Using r2SCAN as implemented in the unnamed code, we computed the ionisation energy, band gap and surface energy of 7 films with (110) faces, and the table shows them side by side.

| crystal | crystal structure | film | ionisation energy (eV) | band gap (eV) | surface energy (J/m²) |
|---|---|---|---|---|---|
| CuI(110) | zinc blende | 6.3 Å | 5.04 | 1.237 | 0.103 |
| Pb2SeS(110) | P4mm | 12.3 Å | 4.65 | 1.591 | 0.187 |
| Cs2TlMoF6(110) | Fm-3m | 10.1 Å | 3.54 | 1.350 | 0.272 |
| NaH(110) | rock salt | 8.5 Å | 4.22 | 3.237 | 0.530 |
| Ba2Sn3O8(110) | C2/m | 17.1 Å | 5.07 | 2.551 | 0.859 |
| ZnO(110) | P4_2/mnm | 9.8 Å | 6.00 | 1.534 | 1.131 |
| HfO2(110) | P4_2/mnm | 10.4 Å | 7.20 | 3.251 | 1.368 |

Of all the crystals listed, HfO2(110) has the highest ionisation energy (7.20 eV) and Cs2TlMoF6(110) the lowest ionisation energy (3.54 eV). Sorting the table by surface energy reveals a broad trend: crystals with a higher surface energy mostly have a higher ionisation energy too. Cs2TlMoF6(110) and CuI(110) do not fit the pattern. The surface energy of Cs2TlMoF6(110), 0.272 J/m², is higher than that of CuI(110), 0.103 J/m², but its ionisation energy is lower: 3.54 eV versus 5.04 eV.